Below are calculated surface energy and mean nearest-neighbour distance for 13 films with (110) faces. Method: PET-MAD-S 1.6+D3(BJ), program: UPET.

| crystal | crystal structure | film | surface energy (J/m²) | mean nearest-neighbour distance (Å) |
|---|---|---|---|---|
| TaP(110) | I4_1md | 4.7 Å | 2.560 | 2.484 |
| KF(110) | rock salt | 5.6 Å | 0.600 | 2.605 |
| YScInN3(110) | I4mm | 9.5 Å | 1.304 | 2.245 |
| NbO2(110) | I4_1/a | 10.3 Å | 1.261 | 1.957 |
| NbAs(110) | I4_1md | 8.5 Å | 2.361 | 2.565 |
| AlAs(110) | zinc blende | 14.2 Å | 1.000 | 2.433 |
| GaCuSe2(110) | I-42d | 5.9 Å | 0.575 | 2.352 |
| NaBr(110) | rock salt | 12.5 Å | 0.426 | 2.889 |
| SrB6(110) | Pm-3m | 5.9 Å | 3.483 | 1.841 |
| RbK2Cl3(110) | I4/mmm | 12.7 Å | 0.206 | 3.124 |
| LiI(110) | rock salt | 6.3 Å | 0.361 | 2.882 |
| SrCa2F6(110) | Immm | 6.5 Å | 0.553 | 2.350 |
| GaP(110) | zinc blende | 11.5 Å | 1.048 | 2.329 |

RbK2Cl3(110) has the largest mean nearest-neighbour distance in the table at 3.124 Å, and SrB6(110) the smallest at 1.841 Å. As a rule, though with exceptions, the surface energy is lower where the mean nearest-neighbour distance is larger. This does not hold for TaP(110) and GaP(110), though: the mean nearest-neighbour distance of TaP(110) is larger (2.484 Å compared with 2.329 Å), yet its surface energy is higher than that of GaP(110) (2.560 J/m² compared with 1.048 J/m²). Look at KF(110) and NbAs(110): mean nearest-neighbour distance of 2.605 Å and 2.565 Å, nearly equal, surface energy of 0.600 J/m² and 2.361 J/m², clearly not.